Computed formation energy and Poisson's ratio of crystals of space group P6_3/mmc

The following table presents the formation energy and Poisson's ratio of 8 crystals of space group P6_3/mmc, as calculated with MACE-MPA-0 using MACE.

```
crystal,formation energy (eV/atom),Poisson's ratio
ScInSe3,-0.973,0.395
PaPt3,-1.045,0.370
ThHfPd6,-0.870,0.333
LaZnPd2,-0.770,0.329
LaMoGe3,-0.474,0.303
RbGaTe2,-0.496,0.285
BaAl2P2,-0.658,0.247
GdAlHg,-0.455,0.224
```

The Poisson's ratio ranges from 0.224 for GdAlHg to 0.395 for ScInSe3. Crystals with a higher Poisson's ratio generally have a lower formation energy, although the relation is not strict. A counterexample is provided by LaMoGe3 and BaAl2P2. With a Poisson's ratio of 0.303, LaMoGe3 exceeds the 0.247 of BaAl2P2 in this respect, yet its formation energy is higher: −0.474 eV/atom, as opposed to −0.658 eV/atom for BaAl2P2.